# Comparing minimum direct gaps across crystals with the fluorite structure

Here we look at 9 crystals with the fluorite structure. Their minimum direct gaps were calculated with HSE06@PBE, using GPAW, and are given in the table. The structures we used were relaxed beforehand with a different method, PBEsol. The mean atomic mass in the table is not a calculated result, since it follows directly from the formula.

```
crystal  mean atomic mass (u)  minimum direct gap (eV)
HfO2                    70.16                     5.63
PbF2                    81.73                     5.83
HgF2                    79.53                     2.97
BaCl2                   69.41                     6.96
SrBr2                   82.48                     5.61
PbCl2                   92.70                     5.19
BeF2                    15.67                     9.85
CaCl2                   36.99                     6.41
SrCl2                   52.84                     6.84
```

BeF2 comes out with the largest minimum direct gap in the table, 9.85 eV, while HgF2 has the smallest, 2.97 eV. Crystals with a higher mean atomic mass mostly have a smaller minimum direct gap. One case that goes against this is BaCl2 compared with CaCl2. With a mean atomic mass of 69.41 u against 36.99 u, BaCl2 has the higher mean atomic mass, but its minimum direct gap of 6.96 eV is larger than the 6.41 eV of CaCl2. The minimum direct gap rises steadily along CaCl2 6.41 eV, SrCl2 6.84 eV, BaCl2 6.96 eV, where one element moves down its group of the periodic table.